Bulk modulus and Poisson's ratio, crystals of space group Pm

Calculated bulk modulus and Poisson's ratio of 14 crystals of space group Pm. Method PET-MAD-S 1.6, program UPET.

| crystal | bulk modulus (GPa) | Poisson's ratio |
|---|---|---|
| W2Mo2Si5Ge3 | 186 | 0.17 |
| Sc6Al3InN10 | 213 | 0.21 |
| Al2GaIn2B3P8 | 95 | 0.24 |
| ZrHfTi2Si2Ge2 | 126 | 0.24 |
| Al2Ga2SbAsP2 | 67 | 0.26 |
| Al5Ga3Sb4As4 | 58 | 0.26 |
| Si11Sn5 | 67 | 0.26 |
| Al5InAs6 | 65 | 0.26 |
| Al6In2As5N3 | 93 | 0.28 |
| GaIn3SbP3 | 59 | 0.29 |
| TiSi4GeN8 | 207 | 0.32 |
| TaSbO5 | 194 | 0.34 |
| BaCa7Pb16 | 34 | 0.38 |
| Hf2SiGe3N8 | 149 | 0.40 |

In this table, bulk modulus does not follow Poisson's ratio in any clear way.